# Crystals of space group P3m1 compared by volume per atom and formation energy

We calculate the volume per atom and formation energy of 10 crystals of space group P3m1 with r2SCAN+rVV10 in the unnamed plane-wave code and collect the values in the table below. We obtain the mean atomic mass from the formula, not from the calculations.

```
crystal      volume per atom (Å³)  mean atomic mass (u)  formation energy (eV/atom)
AlB5PN5                      10.0                  15.2                     -0.5688
ScInN2                       14.0                  46.9                     -1.0717
MgHfGe2O5                    15.0                  47.6                     -2.0823
HfWSe4                       23.1                 113.0                     -0.8597
HfWTe2Se2                    25.4                 129.2                     -0.6055
In8Te2Se3S3                  29.7                  94.2                     -0.6066
MgZn2Te3                     29.8                  89.6                     -0.6772
GaInSb2                      31.5                 107.0                     -0.1656
ZnPbTe2                      35.8                 131.9                     -0.3379
HgPbTe2                      40.1                 165.7                     -0.1601
```

In most pairs of crystals, the one with the higher formation energy also has the larger volume per atom. Compare AlB5PN5 with HfWSe4: AlB5PN5 has the higher formation energy (-0.5688 eV/atom versus -0.8597 eV/atom) but the smaller volume per atom (10.0 Å³ versus 23.1 Å³). HfWTe2Se2 and MgZn2Te3 also break the tendency: HfWTe2Se2 has the higher formation energy (-0.6055 eV/atom against -0.6772 eV/atom), yet its volume per atom is smaller than that of MgZn2Te3 (25.4 Å³ against 29.8 Å³). MgHfGe2O5 shows the lowest formation energy, -2.0823 eV/atom, and HgPbTe2 the highest, -0.1601 eV/atom.